For 15 point defects in crystals that contain palladium I calculated the density of states near the Fermi level and change in volume per atom with PBEsol, running the calculations in VASP. The results are in the table that follows.

```
crystal      crystal structure                      defect  DOS within 0.4 eV of the Fermi level (states/eV per atom)  change in volume (%)
Ni2Pd4Ge3                 Amm2                      25% Li                                                       0.22                -3.218
NiPdSi2                   Pmm2                       25% C                                                       0.34                -3.005
Pd2As                    P-62m  Si-doped, cell of 27 atoms                                                       0.47                -0.879
MnCoPd3Pt3               P-4m2                    8.33% Cu                                                       1.13                -0.656
LaPd2Sb2                P4/nmm  Ca-doped, cell of 30 atoms                                                       0.41                -0.092
SrPd2Ge2                I4/mmm                      10% As                                                       0.54                -0.060
Co2Pd                     Immm                      25% Ni                                                       1.06                -0.038
Pd2Pt2Si3Ge                 Pm                    8.33% Ga                                                       0.25                 0.283
LaPd2Ge2                I4/mmm                      25% Ga                                                       0.63                 0.354
PdSb                 NiAs type  Zn-doped, cell of 32 atoms                                                       0.45                 0.476
CaPd2Ge2                I4/mmm  Sr-doped, cell of 25 atoms                                                       0.52                 1.109
InPd5P                  P4/mmm  Se-doped, cell of 28 atoms                                                       0.26                 1.488
Zr2TiPdSi4                  Pm                      25% Ge                                                       0.44                 2.042
PdPt2IrSi4                  Pm                      25% Ge                                                       0.24                 2.273
Ni2Pd                     Immm                      25% Pt                                                       1.49                 6.989
```

Of all the crystals here, Ni2Pd with 25% Pt has the largest change in volume per atom (6.989 %), while Ni2Pd4Ge3 with 25% Li has the smallest (-3.218 %). There is no clear tendency linking the changes in volume per atom and the densities of states near the Fermi level of these crystals.